## Crystals of space group Pmm2 that contain gold: computed density of states near the Fermi level, mean nearest-neighbour distance and lattice parameter b

The table lists 6 crystals of space group Pmm2 that contain gold. For each, it gives the density of states near the Fermi level, mean nearest-neighbour distance and lattice parameter b. The values were calculated with r2SCAN in the unnamed code.

| crystal | DOS within 0.2 eV of the Fermi level (states/eV per atom) | mean nearest-neighbour distance (Å) | b (Å) |
|---|---|---|---|
| Au6GeSn | 0.3 | 2.85 | 5.8583 |
| In2CuAg4Au | 0.3 | 2.86 | 5.8332 |
| Au3Pd | 0.3 | 2.83 | 4.7691 |
| CuAu3 | 0.3 | 2.78 | 4.6320 |
| LiZrNbAu | 0.7 | 2.68 | 4.3759 |
| In3Cu2Au2Sn | 0.3 | 2.71 | 4.1452 |

A larger mean nearest-neighbour distance generally went with a larger lattice parameter b. This was a tendency, not a strict rule. An exception appeared with In2CuAg4Au. Its mean nearest-neighbour distance of 2.86 Å exceeded the 2.85 Å of Au6GeSn. Its lattice parameter b of 5.8332 Å was nonetheless smaller than that of Au6GeSn, which was 5.8583 Å. The largest lattice parameter b belonged to Au6GeSn. It came to 5.8583 Å. The smallest belonged to In3Cu2Au2Sn, at 4.1452 Å.